### Crystals of two elements: calculated minimum optical phonon frequency, volume per atom and maximum zone-centre phonon frequency without LO shift

Below are the calculated minimum optical phonon frequency, volume per atom and maximum zone-centre phonon frequency without LO shift of 9 crystals of two elements. All values come from PET-MAD-S 1.6 calculations in UPET 0.3.1.

\begin{tabular}{lrrrr}
\hline
crystal & structure & min. optical phonon at Γ (cm⁻¹) & volume per atom (Å³) & max. phonon at Γ, no LO shift (cm⁻¹) \\
\hline
Ga5Hg & P-6m2 & -27.81 & 19.29 & 150 \\
Al4Br7 & R-3m & -47.66 & 32.44 & 419 \\
SnPb & NiAs type & 40.02 & 32.50 & 90 \\
Al2Au & antifluorite & 212.91 & 18.25 & 248 \\
NiCu2 & I4/mmm & 156.88 & 11.03 & 252 \\
SiGe9 & R3m & 43.85 & 22.64 & 387 \\
CsO & Immm & 70.36 & 26.25 & 831 \\
Ga2O3 & R-3c & 157.68 & 9.66 & 685 \\
Ge3P4 & P6\_3/m & -125.05 & 23.77 & 415 \\
\hline
\end{tabular}

Of the crystals listed, SnPb has the largest volume per atom (32.50 Å³) and Ga2O3 the smallest (9.66 Å³). The volume per atom and the minimum optical phonon frequency tend to run in opposite directions: a larger volume per atom usually comes with a lower minimum optical phonon frequency. SnPb does not follow this tendency: its volume per atom is larger than that of Ge3P4 (32.50 Å³ compared with 23.77 Å³), yet its minimum optical phonon frequency is higher (40.02 cm⁻¹ compared with -125.05 cm⁻¹). In the table of phonon frequencies, imaginary modes are listed as negative values. A structure with such a mode is not stable in the form given.